## Computed band gap, density, effective electron mass and mean nearest-neighbour distance for crystals that contain indium

For 6 crystals that contain indium, I ran LDA calculations in CP2K and collected the band gap, density, effective electron mass and mean nearest-neighbour distance in the table below. Band gaps calculated with LDA are usually smaller than measured ones.

<table>
<tr><th>crystal</th><th>band gap (eV)</th><th>density (g/cm³)</th><th>electron mass (mₑ)</th><th>mean nearest-neighbour distance (Å)</th></tr>
<tr><td>AlIn2N3 (P3m1)</td><td>0.441</td><td>6.1</td><td>0.077</td><td>2.00</td></tr>
<tr><td>AlGa4InAs6 (Cm)</td><td>0.471</td><td>5.2</td><td>0.031</td><td>2.44</td></tr>
<tr><td>AlInBN3 (P3m1)</td><td>1.172</td><td>5.2</td><td>0.304</td><td>1.75</td></tr>
<tr><td>AlGa3In2N6 (Cm)</td><td>1.198</td><td>6.2</td><td>0.147</td><td>1.94</td></tr>
<tr><td>Sc2AlInN4 (P-4m2)</td><td>1.818</td><td>4.5</td><td>0.327</td><td>2.02</td></tr>
<tr><td>ScInO3 (P6_3/mmc)</td><td>2.409</td><td>5.5</td><td>0.299</td><td>2.06</td></tr>
</table>

There is a tendency for the band gap to be larger where the effective electron mass is larger. AlIn2N3 has a larger effective electron mass than AlGa4InAs6 (0.077 mₑ vs. 0.031 mₑ), yet the band gap of AlIn2N3 is smaller: 0.441 eV vs. 0.471 eV.